**Results for point defects in crystals that contain oxygen: change in volume per atom and gap between filled and empty levels**

This table summarises the change in volume per atom and gap between filled and empty levels of 8 point defects in crystals that contain oxygen. Each value comes from an r2SCAN calculation run in the unnamed code.

```
crystal     crystal structure                      defect  change in volume (%)  gap between filled and empty levels (eV)
BaTiO3                    R3m  Mg-doped, cell of 45 atoms                  -1.0                                       2.9
Mg2Zn3CdO6                 Cm  Li-doped, cell of 36 atoms                  -0.9                                       0.0
AuPO4                    C2/c  Sn-doped, cell of 36 atoms                  -0.3                                       0.9
Al2O3                    R-3c  Ru-doped, cell of 70 atoms                   1.1                                       0.9
SnO2                   rutile                    6.25% Na                   1.6                                       0.0
Sc2O3                    R-3c                    6.25% Pb                   2.0                                       0.4
SiO2                   rutile                    6.25% Se                   2.9                                       4.1
BaCu2O2              I4_1/amd   S-doped, cell of 30 atoms                   3.7                                       1.7
```

The gap between filled and empty levels does not appear to follow the change in volume per atom in any consistent way here. Of the crystals listed, S-doped BaCu2O2 has the largest change in volume per atom (3.7 %) and Mg-doped BaTiO3 the smallest (-1.0 %).